The table below lists the volume per atom, density and effective hole mass of 8 crystals of space group Pm, all calculated with PBE in CP2K.

| crystal | volume per atom (Å³) | density (g/cm³) | hole mass (mₑ) |
|---|---|---|---|
| Sc2AlGaN4 | 12.79 | 3.94 | 1.695 |
| MgZnCd2TeS3 | 26.21 | 4.26 | 0.322 |
| Zn4TeSeS2 | 23.37 | 4.73 | 0.300 |
| Cd4SeS3 | 27.16 | 4.78 | 0.282 |
| MoSnO5 | 13.99 | 5.00 | 2.097 |
| SiGeSn2O8 | 10.77 | 5.99 | 1.724 |
| LaLuAl2O6 | 12.45 | 6.19 | 1.655 |
| HfSiGe2O8 | 10.11 | 6.57 | 1.585 |

On the whole, the volume per atom runs against the density, with crystals of higher density mostly showing a smaller volume per atom. A counterexample is provided by Cd4SeS3, whose density of 4.78 g/cm³ is higher than the 3.94 g/cm³ of Sc2AlGaN4, while its volume per atom of 27.16 Å³ is larger than that of Sc2AlGaN4, which is 12.79 Å³. Why is Cd4SeS3 denser than Sc2AlGaN4, when its volume per atom is larger? The explanation lies in the masses: the atoms of Cd4SeS3 weigh 78 u on average, those of Sc2AlGaN4 only 30 u, and since density is mean atomic mass over volume per atom, this difference decides the outcome.